Computed maximum gap near the Fermi level and maximum atomic spin moment for point defects in crystals that contain nitrogen

We calculated the maximum gap near the Fermi level and maximum atomic spin moment of 15 point defects in crystals that contain nitrogen. The calculations used r2SCAN and were run in GPAW 26.7.0.

<table>
<tr><th>crystal</th><th>crystal structure</th><th>defect</th><th>max. gap near the Fermi level (eV)</th><th>max. spin moment of an atom (μB)</th></tr>
<tr><td>Sc2InN3</td><td>C2/m</td><td>8.33% C</td><td>0.650</td><td>0.2</td></tr>
<tr><td>Hf3N4</td><td>I-43d</td><td>N interstitial, cell of 29 atoms</td><td>1.216</td><td>0.1</td></tr>
<tr><td>AlN</td><td>wurtzite</td><td>H interstitial, cell of 37 atoms</td><td>1.913</td><td>0.2</td></tr>
<tr><td>Ge2SiN4</td><td>I-42d</td><td>B-doped, cell of 28 atoms</td><td>2.941</td><td>0.1</td></tr>
<tr><td>YSc3Al2N6</td><td>Cm</td><td>16.7% C</td><td>1.304</td><td>0.2</td></tr>
<tr><td>Ge3Sn3N8</td><td>R-3m</td><td>Al-doped, cell of 28 atoms</td><td>1.103</td><td>0.1</td></tr>
<tr><td>Si5SnN8</td><td>Pm</td><td>O-doped, cell of 28 atoms</td><td>1.496</td><td>0.2</td></tr>
<tr><td>GeSnN2</td><td>Ima2</td><td>Al-doped, cell of 32 atoms</td><td>0.253</td><td>0.2</td></tr>
<tr><td>BN</td><td>–</td><td>Ge-doped, sheet, cell of 32 atoms</td><td>2.678</td><td>0.2</td></tr>
<tr><td>Si2SnN4</td><td>P2_1/m</td><td>B-doped, cell of 28 atoms</td><td>2.364</td><td>0.1</td></tr>
<tr><td>Ge2SnN4</td><td>Cc</td><td>25% Fe</td><td>0.832</td><td>3.5</td></tr>
<tr><td>Si3Ge2SnN8</td><td>C2</td><td>In-doped, cell of 28 atoms</td><td>1.913</td><td>0.2</td></tr>
<tr><td>SiGeSnN4</td><td>Imma</td><td>Sn vacancy, cell of 27 atoms</td><td>0.493</td><td>0.2</td></tr>
<tr><td>Al3AsPN</td><td>Imm2</td><td>As interstitial, cell of 31 atoms</td><td>0.490</td><td>0.2</td></tr>
<tr><td>Al3P2N</td><td>P3m1</td><td>Ge-doped, cell of 24 atoms</td><td>0.313</td><td>0.1</td></tr>
</table>

At the top of the range in maximum gap near the Fermi level is B-doped Ge2SiN4, with 2.941 eV. At the bottom is Al-doped GeSnN2, with 0.253 eV. In this table, the maximum gap near the Fermi level and the maximum atomic spin moment show no clear relation. The 5 crystals that contain silicon have a mean maximum gap near the Fermi level of 1.841 eV. The others have a mean of 1.075 eV.